**Calculated values of ionisation energy and minimum direct gap for films that contain arsenic**

We report the ionisation energy and minimum direct gap of 14 films that contain arsenic. Each value was calculated with r2SCAN, as implemented in the unnamed code. The calculations start from structures previously relaxed with PBEsol.

| crystal | crystal structure | film | ionisation energy (eV) | minimum direct gap (eV) |
|---|---|---|---|---|
| AsP(11-20) | – | 9 Å, As at the surface | 5.1 | 0.311 |
| RbCd4As3(11-20) | R-3m | 8.9 Å | 4.3 | 0.418 |
| AlGa2BAs4(11-20) | P3m1 | 5.8 Å | 5.3 | 0.530 |
| Al3SbAsP(010) | Cm | 6.1 Å | 5.5 | 0.571 |
| Cd4As2S(11-20) | P3m1 | 11.1 Å | 5.1 | 0.797 |
| In4As2PN(11-20) | R3m | 6.1 Å | 5.2 | 0.922 |
| In2AsP(11-20) | R3m | 10.6 Å | 5.2 | 1.245 |
| AlGa4As4P(010) | Cm | 7.9 Å | 5.4 | 1.594 |
| AlInAs2(11-20) | R3m | 8.3 Å | 5.4 | 1.726 |
| Ga3SbAsP(11-20) | P3m1 | 4.1 Å | 5.4 | 1.931 |
| Ga4SbAsP2(11-20) | R3m | 4.0 Å | 5.5 | 2.006 |
| GaInAs2(11-20) | R3m | 4.2 Å | 5.4 | 2.054 |
| Al3InAs4(010) | Cm | 4.1 Å | 5.9 | 2.334 |
| Ga2AsN(11-20) | R3m | 3.6 Å | 5.7 | 2.542 |

Values of the minimum direct gap lie between 0.311 eV, for AsP(11-20), and 2.542 eV, for Ga2AsN(11-20). Where the minimum direct gap is larger, the ionisation energy is usually higher too. Compared with Al3SbAsP(010), In2AsP(11-20) has a larger minimum direct gap (1.245 eV against 0.571 eV) but a lower ionisation energy (5.2 eV against 5.5 eV), contrary to the trend. A second exception is found for Cd4As2S(11-20) and AlGa2BAs4(11-20). Cd4As2S(11-20) has the larger minimum direct gap of the two (0.797 eV against 0.530 eV), yet its ionisation energy is lower than that of AlGa2BAs4(11-20) (5.1 eV against 5.3 eV). The mean minimum direct gap is 1.776 eV among the 6 crystals that contain gallium and 1.040 eV among the rest.